Here are the density of states near the Fermi level and work function of 12 films with (11-20) faces. None of these values is taken from experiment: each comes from my own rev-vdW-DF2 calculation in CP2K 2026.2. I did not relax the structures again, as this had been done beforehand with PBEsol.

\begin{tabular}{lrrrr}
\hline
crystal & crystal structure & film & DOS within 0.2 eV of the Fermi level (states/eV per atom) & work function (eV) \\
\hline
BaPdAs(11-20) & – & 9 Å, Pd at the surface & 0.745 & 3.384 \\
ZrHfCN(11-20) & R3m & 6.5 Å & 0.481 & 3.639 \\
HfTaCN(11-20) & R3m & 7.9 Å & 0.427 & 3.927 \\
TaNbN(11-20) & P3m1 & 7.7 Å & 0.617 & 3.932 \\
TiSe(11-20) & – & 8 Å, Se at the surface & 0.815 & 3.982 \\
AgAu2Sn(11-20) & P-6m2 & 8.4 Å & 0.256 & 4.337 \\
Mg2Hf3B10(11-20) & – & 8 Å, Mg at the surface & 0.238 & 4.685 \\
VP(11-20) & NiAs type & 12.4 Å & 0.785 & 4.689 \\
Re3N(11-20) & P-6m2 & 8.4 Å & 0.645 & 5.079 \\
ZrHfSe4(11-20) & R-3m & 9.9 Å & 0.157 & 5.084 \\
IrRu(11-20) & R-3m & 5.4 Å & 1.198 & 5.113 \\
AlB2(11-20) & P6/mmm & 4.5 Å & 0.323 & 5.180 \\
\hline
\end{tabular}

- I looked for a connection between the density of states near the Fermi level and the work function but see none that is clear.
- I average the density of states near the Fermi level separately: 0.326 states/eV per atom for the 4 crystals that contain hafnium, and 0.673 states/eV per atom for the rest.
- I find the highest density of states near the Fermi level for IrRu(11-20) (1.198 states/eV per atom) and the lowest for ZrHfSe4(11-20) (0.157 states/eV per atom).